**Calculated outward shift of the neighbours and maximum shift of a host atom of lead vacancies in crystals that contain sulfur**

With PET-OMAD-S in UPET, the outward shift of the neighbours and maximum shift of a host atom were calculated for 13 lead vacancies in crystals that contain sulfur. The table collects the results.

| crystal | crystal structure | defect | mean outward shift of neighbours (Å) | max. shift of a host atom (Å) |
|---|---|---|---|---|
| GePbS3 | – | Pb vacancy, sheet, cell of 19 atoms | -0.02 | 1.01 |
| SnPb2SeS2 | P3m1 | Pb vacancy (next to 3 S and 3 Se), cell of 23 atoms | 0.17 | 0.26 |
| PbS2 | I4/mcm | Pb vacancy, cell of 23 atoms | 0.04 | 0.23 |
| Pb4TeSeS2 | P2/m | Pb vacancy (next to 3 S, 1 Se and 2 Te), cell of 31 atoms | -0.01 | 0.21 |
| Pb2SeS | R-3m | Pb vacancy, cell of 27 atoms | 0.12 | 0.17 |
| Sn2Pb2SeS3 | Cm | Pb vacancy (next to 5 S and 1 Se), cell of 31 atoms | 0.11 | 0.16 |
| Pb7SeS6 | C2/m | Pb vacancy (site 4 of 4), cell of 27 atoms | 0.13 | 0.16 |
| Sn3Pb3SeS5 | Cm | Pb vacancy (next to 6 S), cell of 35 atoms | 0.09 | 0.15 |
| SnPb4TeS4 | Cm | Pb vacancy (site 1 of 4), cell of 29 atoms | 0.07 | 0.14 |
| SnPbSeS | Pmm2 | Pb vacancy, cell of 31 atoms | -0.02 | 0.13 |
| Sn2Pb3S5 | C2/m | Pb vacancy (site 2 of 2), cell of 29 atoms | 0.10 | 0.13 |
| Pb5SeS4 | R-3m | Pb vacancy (site 1 of 3), cell of 29 atoms | 0.07 | 0.13 |
| PbS | rock salt | Pb vacancy, cell of 31 atoms | 0.05 | 0.07 |

Knowing the outward shift of the neighbours of a crystal here says little about its maximum shift of a host atom. Of all entries, the Pb vacancy in GePbS3 has the largest maximum shift of a host atom (1.01 Å) and the Pb vacancy in PbS the smallest (0.07 Å).